## Calculated outward shift of the neighbours and defect formation energy for scandium vacancies

Below are outward shift of the neighbours and defect formation energy of 13 scandium vacancies. All values were calculated with PBEsol in VASP.

\begin{tabular}{lrrrr}
\hline
crystal & crystal structure & defect & mean outward shift of neighbours (Å) & defect formation energy (eV) \\
\hline
ScNi2 & cubic Laves & Sc vacancy, cell of 23 atoms & -0.058 & 0.488 \\
ScSn3 & P6\_3/mmc & Sc vacancy, cell of 23 atoms & -0.041 & 1.468 \\
ScHfSi & P6\_3/mmc & Sc vacancy, cell of 35 atoms & -0.168 & 1.887 \\
ScAuGe & P6\_3mc & Sc vacancy, cell of 35 atoms & -0.047 & 2.615 \\
Sc2BC2 & I4/mmm & Sc vacancy, cell of 24 atoms & 0.133 & 5.424 \\
Sc2AlGaS6 & R3 & Sc vacancy (site 2 of 2), cell of 29 atoms & -0.048 & 8.305 \\
YScInN3 & I4mm & Sc vacancy, cell of 29 atoms & 0.235 & 8.921 \\
Y3Sc2InN6 & P2/m & Sc vacancy, cell of 23 atoms & 0.198 & 9.233 \\
Sc5InN6 & Cmmm & Sc vacancy (site 1 of 3), cell of 23 atoms & 0.136 & 9.344 \\
Sc3Al2N5 & R-3m & Sc vacancy (site 1 of 2), cell of 39 atoms & 0.093 & 9.405 \\
Sc3InN4 & I4/mmm & Sc vacancy (site 2 of 2), cell of 31 atoms & 0.118 & 9.478 \\
ScInCu2O4 & P-3m1 & Sc vacancy, cell of 31 atoms & 0.222 & 11.097 \\
YScO3 & C2/m & Sc vacancy, cell of 29 atoms & 0.311 & 11.789 \\
\hline
\end{tabular}

Outward shift of the neighbours spans from −0.168 Å for the Sc vacancy in ScHfSi to 0.311 Å for the Sc vacancy in YScO3. On the whole, defect formation energy follows outward shift of the neighbours: the larger the outward shift of the neighbours, the higher the defect formation energy, with exceptions.

The Sc vacancy in YScInN3 and the Sc vacancy in Sc3InN4 go against this: the Sc vacancy in YScInN3 has the larger outward shift of the neighbours (0.235 Å against 0.118 Å) but the lower defect formation energy (8.921 eV against 9.478 eV). Outward shift of the neighbours averages 0.248 Å over the 3 crystals that contain yttrium and 0.034 Å over the remaining ones. Each defect is neutral, and its energy is for atoms exchanged with the pure elements.